We calculated the band gaps of 13 crystals of space group C2/m that contain oxygen with G0W0@PBE. The calculations were run in VASP. The results are in the table. The relaxation of the structures was done beforehand, with PBEsol. The mean atomic mass follows from the formula alone. It is not a result of the calculations.

| crystal | mean atomic mass (u) | band gap (eV) |
|---|---|---|
| Al2O3 | 20 | 7.235 |
| Sc2Si2O7 | 23 | 7.320 |
| Ti3SiO8 | 25 | 2.893 |
| TiO2 | 27 | 4.437 |
| Sc2Ti2O7 | 27 | 5.722 |
| ZrTiO4 | 34 | 4.360 |
| Zr3SiO8 | 36 | 3.980 |
| HfTi3O8 | 38 | 3.343 |
| Zr2HfSiO8 | 43 | 4.117 |
| Hf3SiO8 | 58 | 4.388 |
| CaMg2Hg3O6 | 66 | 3.317 |
| Mg2ZnHg3O6 | 68 | 2.631 |
| BaMg2Hg3O6 | 74 | 3.283 |

The mean atomic mass and the band gap tend to move in opposite directions. A crystal with a higher mean atomic mass usually has a smaller band gap. Compare Hf3SiO8 with Ti3SiO8. The mean atomic mass is higher for Hf3SiO8 (58 u) than for Ti3SiO8 (25 u). But the band gap of Hf3SiO8 (4.388 eV) is larger than that of Ti3SiO8 (2.893 eV).

The band gap is largest for Sc2Si2O7, at 7.320 eV. It is smallest for Mg2ZnHg3O6, at 2.631 eV. In the series Ti3SiO8 2.893 eV, Zr3SiO8 3.980 eV, Hf3SiO8 4.388 eV, one element moves down its group. The band gap goes up every time. 3 crystals in the table contain mercury. Their mean band gap is 3.077 eV. The other crystals have a mean band gap of 4.780 eV.